# Table of outward shift of the neighbours and maximum shift of a host atom for silicon vacancies in crystals that contain germanium

For 7 silicon vacancies in crystals that contain germanium, the table reports the outward shift of the neighbours and maximum shift of a host atom as calculated with PBEsol in GPAW.

| crystal | crystal structure | defect | mean outward shift of neighbours (Å) | max. shift of a host atom (Å) |
|---|---|---|---|---|
| SiGe | P3m1 | Si vacancy (site 3 of 6), cell of 35 atoms | -0.6 | 1.93 |
| Si5Ge2C3 | Imm2 | Si vacancy (site 2 of 3), cell of 29 atoms | 0.1 | 1.90 |
| Si5GeN8 | Pm | Si vacancy (site 4 of 5), cell of 27 atoms | 0.1 | 0.17 |
| Si15Ge | Amm2 | Si vacancy (site 6 of 8), cell of 31 atoms | -0.2 | 0.19 |
| Si3Ge | P3m1 | Si vacancy (site 7 of 9), cell of 47 atoms | -0.1 | 0.47 |
| SiGe2 | P3m1 | Si vacancy (site 4 of 4), cell of 35 atoms | -0.5 | 1.91 |
| SiGe3 | P3m1 | Si vacancy, cell of 35 atoms | -0.3 | 0.53 |

The maximum shift of a host atom ranges from 0.17 Å for the Si vacancy in Si5GeN8 to 1.93 Å for the Si vacancy in SiGe. In most pairs of crystals, the one with the larger outward shift of the neighbours has the smaller maximum shift of a host atom. Against the trend, the maximum shift of a host atom of the Si vacancy in Si5Ge2C3 is larger than that of the Si vacancy in Si15Ge, 1.90 Å against 0.19 Å, although its outward shift of the neighbours is larger, 0.1 Å against -0.2 Å.